Crystals that contain titanium: mean nearest-neighbour distance, Young's modulus, formation energy and bulk modulus

For this part of the report, 11 crystals that contain titanium were calculated with PET-MAD-S 1.6 in UPET 0.3.1, and their mean nearest-neighbour distance, Young's modulus, formation energy and bulk modulus are given in the table.

| crystal | structure | mean nearest-neighbour distance (Å) | Young's modulus (GPa) | formation energy (eV/atom) | bulk modulus (GPa) |
|---|---|---|---|---|---|
| Hf2TiNbC4 | C2/m | 2.24 | 429 | -1.0139 | 241.73 |
| Zr2HfTiN4 | Cccm | 2.22 | 338 | -1.9399 | 219.58 |
| Ti2Nb3N5 | C2/m | 2.12 | 332 | -1.4977 | 273.37 |
| TiInN2 | P4/nmm | 2.13 | 320 | -0.8191 | 207.86 |
| Hf2TiN2 | P2/m | 2.19 | 277 | -1.5938 | 185.15 |
| TiVSi4 | Amm2 | 2.46 | 240 | -0.4300 | 140.60 |
| Hf2TiVSi8 | Cm | 2.49 | 228 | -0.4620 | 135.82 |
| Ti3Cu4W | I4mm | 2.58 | 146 | -0.0369 | 151.22 |
| Ti2PdPtSi4 | Pm | 2.46 | 111 | -0.4823 | 141.52 |
| TiS2 | Fd-3m | 2.43 | 82 | -1.5232 | 52.04 |
| ScTi5 | P-62m | 2.90 | 66 | 0.0385 | 91.45 |

I found that a higher formation energy usually went together with a larger mean nearest-neighbour distance. Ti2Nb3N5 and Zr2HfTiN4 went against this. With -1.4977 eV/atom, Ti2Nb3N5 had a higher formation energy than Zr2HfTiN4, which had -1.9399 eV/atom. Even so, the mean nearest-neighbour distance of Ti2Nb3N5, 2.12 Å, was smaller than that of Zr2HfTiN4, 2.22 Å. At the top end, the formation energy of ScTi5 was 0.0385 eV/atom. At the bottom end was Zr2HfTiN4, with a formation energy of -1.9399 eV/atom.

The calculations did not establish whether all of the crystals can be synthesised, and some of them are known only on paper.